The electron affinity and surface energy of 7 films that contain zirconium are listed below. They were computed with SIESTA 5.4.2, using LDA.

| crystal | crystal structure | film | electron affinity (eV) | surface energy (J/m²) |
|---|---|---|---|---|
| SrZrO2(11-20) | R3m | 5.5 Å | 2.0 | 0.8 |
| ZrHf3O8(010) | Cmmm | 10.4 Å | 4.4 | 1.5 |
| ZrO2(100) | P4_2/nmc | 8.9 Å | 2.2 | 1.8 |
| Zr2AuIrSn2(11-20) | R3m | 4.5 Å | 4.0 | 1.9 |
| ZrHfO4(010) | Pc | 10.1 Å | 3.8 | 2.2 |
| LiZrSiP(100) | P4/nmm | 3.5 Å | 3.3 | 1.8 |
| ZrTiO4(001) | I4_1/a | 5.2 Å | 4.3 | 1.4 |

For these crystals, the electron affinity and the surface energy appear unrelated. The surface energy is highest for ZrHfO4(010), with 2.2 J/m². It is lowest for SrZrO2(11-20), with 0.8 J/m².